# Calculated volume per atom, minimum direct gap and density of crystals of two elements

We calculated the volume per atom, minimum direct gap and density of 12 crystals of two elements with LAK, using VASP. The values are collected below.

```
crystal	structure	volume per atom (Å³)	minimum direct gap (eV)	density (g/cm³)
FeAs2	Pnnm	15.631	0.850	7.3
Cu2O	Pn-3m	13.616	0.808	5.8
ZnTe	P6_422	27.545	0.963	5.8
BaO	rock salt	21.971	2.510	5.8
CdTe	zinc blende	37.474	1.118	5.3
Cu2Se	Pn-3m	24.534	1.924	4.6
CsI	CsCl type	49.374	4.562	4.4
SiSn	wurtzite	28.385	0.745	4.3
ScN	zinc blende	14.942	2.951	3.3
SiC	zinc blende	10.407	5.530	3.2
KBr	CsCl type	31.116	5.206	3.2
MgO	P4_2/mnm	12.380	4.267	2.7
```

Crystals with a higher density mostly have a smaller minimum direct gap. BaO goes against this tendency. Its density is higher than that of SiSn (5.8 g/cm³ against 4.3 g/cm³), yet its minimum direct gap is larger (2.510 eV against 0.745 eV). FeAs2 has the highest density, at 7.3 g/cm³. MgO has the lowest, at 2.7 g/cm³.